Substitution energy, distance to the site's neighbours and change in volume per atom across antimony-doped crystals

What the table holds is the substitution energy, distance to the site's neighbours and change in volume per atom of 8 antimony-doped crystals, and every value comes from an r2SCAN+D3(BJ) calculation run in VASP.

| crystal | crystal structure | defect | substitution energy (eV) | mean distance to neighbours (Å) | change in volume (%) |
|---|---|---|---|---|---|
| HfTiTe2Se2 | Pm | Sb-doped, cell of 24 atoms | 1.3 | 2.85 | -0.71 |
| PtTeS | P-3m1 | Sb-doped, cell of 24 atoms | 0.1 | 2.66 | -0.69 |
| HfTaTe4 | P2/m | Sb-doped, cell of 24 atoms | 1.1 | 2.83 | -0.44 |
| W2Mo2Te3S5 | P3m1 | Sb-doped, cell of 36 atoms | 1.0 | 2.78 | -0.13 |
| Sn4SeS7 | Pm | Sb-doped, cell of 24 atoms | 1.1 | 2.65 | 0.44 |
| ZrTiSeS3 | P3m1 | Sb-doped, cell of 24 atoms | 5.2 | 2.56 | 1.13 |
| ZrHfS4 | P-3m1 | Sb-doped, cell of 24 atoms | 3.6 | 2.93 | 2.21 |
| NbWSe2S2 | P-6m2 | Sb-doped, cell of 24 atoms | 2.7 | 2.89 | 2.40 |

Knowing the substitution energy of one of these crystals wouldn't let us guess its distance to the site's neighbours with any confidence. Here's one grouping: 3 crystals that contain hafnium, with a mean distance to the site's neighbours of 2.87 Å, and the others, with a mean of 2.71 Å. If we look down the distance to the site's neighbours column, Sb-doped ZrHfS4 has the largest distance to the site's neighbours, 2.93 Å, while Sb-doped ZrTiSeS3 has the smallest distance to the site's neighbours, 2.56 Å. Here we treat the defects as neutral, and the energies assume atoms are exchanged with the pure elements.